## Computed distance to the site's neighbours and density of states near the Fermi level for point defects in crystals that contain titanium

This report covers 13 point defects in crystals that contain titanium. Their distance to the site's neighbours and density of states near the Fermi level were obtained from GFN1-xTB calculations carried out in tblite 0.8.0 and are given in the following table.

```
crystal	crystal structure	defect	mean distance to neighbours (Å)	DOS within 0.4 eV of the Fermi level (states/eV per atom)
Ti2O	CdI2 type	25% N	2.1266	2.4
TiS2	–	11.1% Ta, sheet	2.3945	1.5
TiNbS4	Cmmm	P-doped, cell of 24 atoms	2.4184	0.9
TiMoS4	P-6m2	Nb-doped, cell of 24 atoms	2.4377	0.7
TiO	P-62m	Bi-doped, cell of 36 atoms	2.4396	1.3
TiMoSe2S2	P-6m2	Sc-doped, cell of 24 atoms	2.4613	0.5
Ti2CuS4	spinel	In-doped, cell of 28 atoms	2.4819	1.1
ZrTiSe4	–	16.7% Al, sheet	2.5189	0.9
Ti4O5	I4/m	6.25% Cd	2.5229	1.8
TiS	WC type	P-doped, cell of 54 atoms	2.5295	2.6
TiSe2	–	25% Sb, sheet	2.6334	0.9
TiMoSe4	P-6m2	6.25% As	2.6420	0.8
Ti2SeS	Imm2	12.5% Te	2.8846	3.3
```

Of the crystals in the table, Ti2SeS with 12.5% Te has the highest density of states near the Fermi level, at 3.3 states/eV per atom, and Sc-doped TiMoSe2S2 the lowest, at 0.5 states/eV per atom. No clear relation between distance to the site's neighbours and density of states near the Fermi level is apparent in this table.